Table: maximum shift of a host atom and outward shift of the neighbours for point defects in crystals that contain hafnium

Here are the calculated maximum shift of a host atom and outward shift of the neighbours for 7 point defects in crystals that contain hafnium, obtained with LDA in GPAW.

```
crystal    crystal structure                                                                               defect  max. shift of a host atom (Å)  mean outward shift of neighbours (Å)
HfTi3Si8                C222                                           Ti vacancy (site 1 of 2), cell of 23 atoms                          0.140                                 -0.04
HfSeS                      –                              Se-on-S antisite (site 1 of 3), sheet, cell of 27 atoms                          0.021                                  0.01
Hf3Ti2Ga3           P6_3/mcm                                                         Ti vacancy, cell of 31 atoms                          0.128                                 -0.03
Hf2InC              P6_3/mmc                                                         In vacancy, cell of 31 atoms                          0.026                                  0.00
HfS2                       –                                                  Hf vacancy, sheet, cell of 35 atoms                          0.067                                 -0.02
ZrHfO4                 P-4m2  O vacancy (site 2 of 2), −0.75% biaxial strain in the (001) plane, cell of 23 atoms                          0.076                                 -0.04
HfC                rock salt                                                          C vacancy, cell of 31 atoms                          0.073                                  0.07
```

The Ti vacancy in HfTi3Si8 has the largest maximum shift of a host atom in the table (0.140 Å). The smallest maximum shift of a host atom belongs to the Se-on-S antisite in HfSeS (0.021 Å). As a tendency, a larger maximum shift of a host atom goes with a smaller outward shift of the neighbours. An exception is the C vacancy in HfC: its maximum shift of a host atom is larger than that of the In vacancy in Hf2InC (0.073 Å against 0.026 Å), yet its outward shift of the neighbours is larger (0.07 Å against 0.00 Å).